We calculated the distance to the site's neighbours and change in volume per atom of 10 point defects in crystals that contain iridium with LAK in VASP 6.6.1. The results are collected in the table below.

\begin{tabular}{lrrrr}
\hline
crystal & crystal structure & defect & mean distance to neighbours (Å) & change in volume (\%) \\
\hline
NiIrAs & P4/nmm & 25\% Cu & 2.6556 & 1.6 \\
Al3Ir & P6\_3/mmc & 25\% Pt & 2.6921 & 0.4 \\
Ti6Al16Ir7 & Fm-3m & Zr-doped, cell of 29 atoms & 3.0827 & 0.8 \\
LuIr & CsCl type & 25\% Sc & 2.8953 & -2.8 \\
PtIr & Pmmn & Au-doped, cell of 32 atoms & 2.8314 & 0.6 \\
IrO2 & rutile & 12.5\% C & 1.9415 & 1.8 \\
IrSn2 & fluorite & 25\% Sb & 2.7817 & 0.9 \\
IrRuO4 & Cmmm & N-doped, −1.5\% biaxial strain in the (100) plane, cell of 24 atoms & 1.9211 & 0.0 \\
Pt3IrSi3Ge & Pm & 8.33\% Ga & 2.7536 & 1.1 \\
Ti2PtIrSi4 & Pm & 25\% Hf, +1.5\% biaxial strain in the (100) plane & 2.8580 & 1.7 \\
\hline
\end{tabular}

The largest change in volume per atom in the table belongs to IrO2 with 12.5% C (1.8 %), and the smallest to LuIr with 25% Sc (-2.8 %). In this table, the change in volume per atom and the distance to the site's neighbours show no clear relation.